The Debye temperature and minimum direct gap of 10 crystals that contain copper were calculated with VASP at the PBE level and are collected in the table.

| crystal | elastic Debye temperature (K) | minimum direct gap (eV) |
|---|---|---|
| ScInCu2O4 (P-3m1) | 388 | 0.97 |
| ScAlCu2O4 (C2/m) | 516 | 1.95 |
| CuCl (zinc blende) | 199 | 0.53 |
| AlCuNCl (P3m1) | 430 | 1.97 |
| NbCu3Se3S (R3m) | 249 | 1.86 |
| Cu3AgSO (R3m) | 159 | 1.07 |
| InCu7O4 (C2/m) | 161 | 0.68 |
| Ti2GaCuO6 (R3) | 513 | 1.00 |
| CuAgBr2 (R3m) | 134 | 0.38 |
| AlInCu2O4 (P-3m1) | 416 | 1.21 |

On the whole, the Debye temperature is higher where the minimum direct gap is larger. Not every pair fits. NbCu3Se3S has a minimum direct gap of 1.86 eV and Ti2GaCuO6 one of 1.00 eV, yet the Debye temperature of NbCu3Se3S (249 K) is lower than that of Ti2GaCuO6 (513 K). The tendency also fails for Cu3AgSO and ScInCu2O4, where Cu3AgSO has the larger minimum direct gap, at 1.07 eV against 0.97 eV, while its Debye temperature of 159 K is lower than the 388 K of ScInCu2O4. The 3 crystals that contain aluminium have a mean minimum direct gap of 1.71 eV, against 0.93 eV for the rest. Of these crystals, AlCuNCl has the largest minimum direct gap, at 1.97 eV, whilst CuAgBr2 has the smallest minimum direct gap, at 0.38 eV.